### Crystals of space group P-3m1 compared by density, net spin moment per atom and volume per atom

Calculations with PBE+D3(BJ), run in GPAW 26.7.0, supplied the density, net spin moment per atom and volume per atom of the 11 crystals of space group P-3m1 collected in the table below.

| crystal | density (g/cm³) | net moment per atom (μB) | volume per atom (Å³) |
|---|---|---|---|
| VMoS4 | 4.51 | 0.129 | 16.9 |
| VWS4 | 5.92 | 0.131 | 17.0 |
| NbReS4 | 6.30 | 0.066 | 17.9 |
| VSn2S6 | 4.32 | 0.112 | 20.5 |
| VGeSe4 | 5.91 | 0.156 | 20.6 |
| Ti2VSnSe8 | 5.79 | 0.089 | 21.5 |
| VSn3Se4S4 | 5.26 | 0.088 | 22.4 |
| Zr2VSnSe8 | 5.87 | 0.094 | 23.2 |
| Hf2VSnSe8 | 6.88 | 0.094 | 23.3 |
| ReMoTe4 | 9.12 | 0.099 | 24.0 |
| Mn2Sb2Te5 | 6.70 | 1.061 | 27.3 |

Knowing the net spin moment per atom of a crystal here says little about its density, as the two do not follow each other in any clear way. At one end of the range stands Mn2Sb2Te5, whose net spin moment per atom of 1.061 μB is the largest here. At the other end is NbReS4, with 0.066 μB.

These calculations say nothing about whether each crystal can be made in practice, and a few of them have so far existed only on paper.